Calculated lattice parameter a and shear modulus for crystals of space group P3m1 that contain sulfur

For 13 crystals of space group P3m1 that contain sulfur, lattice parameter a and shear modulus were calculated with PBEsol in VASP, and the table gives the results.

| crystal | a (Å) | shear modulus (GPa) |
|---|---|---|
| Be3CdSeS3 | 3.614 | 40.4 |
| LiAlS2 | 3.754 | 17.8 |
| MgGeSnS3 | 3.845 | 38.9 |
| Pt2Te2SeS | 3.872 | 42.0 |
| LiInS2 | 3.975 | 14.3 |
| Zn2TeS | 4.044 | 26.9 |
| Zn3Te2S | 4.135 | 25.6 |
| CdHgSeS | 4.238 | 14.8 |
| Cd4TeSeS2 | 4.280 | 14.4 |
| BaTiS3 | 4.309 | 23.7 |
| Cd3HgTe2S2 | 4.361 | 13.9 |
| Cd3Te2S | 4.436 | 14.6 |
| Hg3Te2S | 4.465 | 13.5 |

Where the shear modulus is higher, the lattice parameter a is mostly smaller. BaTiS3 and LiInS2 go against this tendency. The shear modulus of BaTiS3 is 23.7 GPa and that of LiInS2 is 14.3 GPa, but the lattice parameter a of BaTiS3, 4.309 Å, is larger than that of LiInS2, 3.975 Å.

The highest shear modulus is that of Pt2Te2SeS, at 42.0 GPa, and the lowest is that of Hg3Te2S, at 13.5 GPa. The 3 crystals that contain mercury have a mean shear modulus of 14.1 GPa, the others one of 25.9 GPa. In the series Zn3Te2S 25.6 GPa, Cd3Te2S 14.6 GPa, Hg3Te2S 13.5 GPa, one element moves down its group and the shear modulus falls each time.